Values of effective electron mass, band gap and effective hole mass in crystals that contain selenium

Below are calculated effective electron mass, band gap and effective hole mass for 8 crystals that contain selenium. The values come from PBE calculations run in GPAW. All calculations start from structures previously relaxed with PBEsol.

| crystal | structure | electron mass (mₑ) | band gap (eV) | hole mass (mₑ) |
|---|---|---|---|---|
| HgPb3SeS3 | Pm | 0.39 | 0.3 | 0.302 |
| MgZnSeS | P3m1 | 0.16 | 2.0 | 0.363 |
| Cd3SeS2 | P31m | 0.11 | 0.9 | 0.284 |
| Mg3Zn2CdSe6 | P31m | 0.13 | 1.6 | 0.336 |
| MgZnSe2 | P3m1 | 0.13 | 1.7 | 0.344 |
| Zn4Te3Se | P3m1 | 0.11 | 0.7 | 0.230 |
| MgCd3TeSe3 | P3m1 | 0.09 | 0.7 | 0.308 |
| Zn4SeS3 | P3m1 | 0.16 | 1.7 | 0.385 |

MgZnSeS has the largest band gap in the table (2.0 eV), and HgPb3SeS3 has the smallest band gap (0.3 eV). A larger band gap mostly goes with a larger effective hole mass. Compare Cd3SeS2 and MgCd3TeSe3: band gap 0.9 eV and 0.7 eV, effective hole mass 0.284 mₑ and 0.308 mₑ. Despite the larger band gap, Cd3SeS2 has the smaller effective hole mass. Averaged over the 5 crystals that contain zinc, the band gap is 1.5 eV, against 0.6 eV for the rest.

Band gaps from PBE typically fall below experimental values.